This table presents the gap between filled and empty levels, maximum shift of a host atom, defect formation energy and outward shift of the neighbours of 8 point defects in crystals that contain selenium. The values were computed with PBEsol using SIESTA.

| crystal | crystal structure | defect | gap between filled and empty levels (eV) | max. shift of a host atom (Å) | defect formation energy (eV) | mean outward shift of neighbours (Å) |
|---|---|---|---|---|---|---|
| BiSbTe2Se | – | Bi-on-Se antisite, sheet, cell of 20 atoms | 0.00 | 0.177 | 1.923 | 0.07 |
| CdSe | zinc blende | Se vacancy, cell of 31 atoms | 1.46 | 0.753 | 2.972 | -0.45 |
| SrGa2Se4 | Cccm | Ga vacancy, cell of 27 atoms | 0.00 | 0.862 | 3.784 | -0.18 |
| SnSeS | – | Se-on-Sn antisite, sheet, cell of 36 atoms | 1.05 | 0.080 | 1.804 | 0.00 |
| GaCd2AgSe4 | Pmn2_1 | Ag vacancy, cell of 31 atoms | 0.00 | 0.371 | 0.715 | -0.25 |
| ZnHgSe2 | P3m1 | Zn vacancy (site 3 of 3), cell of 35 atoms | 0.00 | 0.225 | 2.913 | -0.08 |
| Cd6Te2Se3S | P3m1 | Se-on-Cd antisite (site 1 of 6), cell of 36 atoms | 0.15 | 0.165 | 3.152 | 0.03 |
| MgHgSe2 | Cm | Hg vacancy, +2% biaxial strain in the (10-10) plane, cell of 35 atoms | 0.00 | 0.362 | 2.607 | -0.30 |

As a rule, those crystals whose outward shift of the neighbours is larger have a maximum shift of a host atom that is smaller. Not every crystal fits. The Bi-on-Se antisite in BiSbTe2Se has a larger outward shift of the neighbours than the Se-on-Sn antisite in SnSeS (0.07 Å against 0.00 Å), but a larger maximum shift of a host atom (0.177 Å against 0.080 Å). The Ga vacancy in SrGa2Se4 and the Hg vacancy in MgHgSe2 also run against the tendency: the outward shift of the neighbours is larger for the Ga vacancy in SrGa2Se4, at -0.18 Å compared with -0.30 Å, while the maximum shift of a host atom of the Ga vacancy in SrGa2Se4, 0.862 Å, is larger than that of the Hg vacancy in MgHgSe2, 0.362 Å. The extremes of the outward shift of the neighbours in this set are the Bi-on-Se antisite in BiSbTe2Se, at 0.07 Å, and the Se vacancy in CdSe, at -0.45 Å, the former being the largest and the latter the smallest.

Each defect is taken to be neutral, and its energy is for atoms exchanged with the pure elements.